## Net spin moments per atom across crystals of space group C2/m

We calculated the net spin moments per atom for 11 crystals of space group C2/m, using PBE in CP2K 2026.2, and collected the results in the table that follows. All crystal structures had been relaxed with PBEsol before these calculations were run. The mean atomic mass column is different from the others, since it comes straight from the formula rather than from any calculation.

| crystal | net moment per atom (μB) | mean atomic mass (u) |
|---|---|---|
| Mn3CrAgO8 | 0.00 | 34.8 |
| MnBi2Se4 | 0.71 | 112.7 |
| Sr2HfRuO6 | 0.20 | 55.1 |
| CsCrF3 | 0.80 | 48.4 |
| FeNi | 1.62 | 57.3 |
| FePt | 1.63 | 125.5 |
| FePd | 1.62 | 81.1 |
| Fe6Co4NiPt | 1.99 | 68.7 |
| Mn2PtIr | 0.88 | 124.3 |
| V2CrInO8 | 0.25 | 33.1 |
| TaNbVO6 | 0.27 | 46.8 |

Fe6Co4NiPt comes out with the largest net spin moment per atom in the table, 1.99 μB, while Mn3CrAgO8 has the smallest, 0.00 μB. The mean atomic mass and the net spin moment per atom go the same way on the whole, in that the higher the one, the larger the other, as a rule rather than without fail. The tendency does not hold for every pair. MnBi2Se4 has the higher mean atomic mass (112.7 u against 57.3 u for FeNi), yet its net spin moment per atom of 0.71 μB is smaller than that of FeNi, at 1.62 μB. Of the crystals here, 4 contain iron. Their mean net spin moment per atom is 1.72 μB, against 0.44 μB for the others.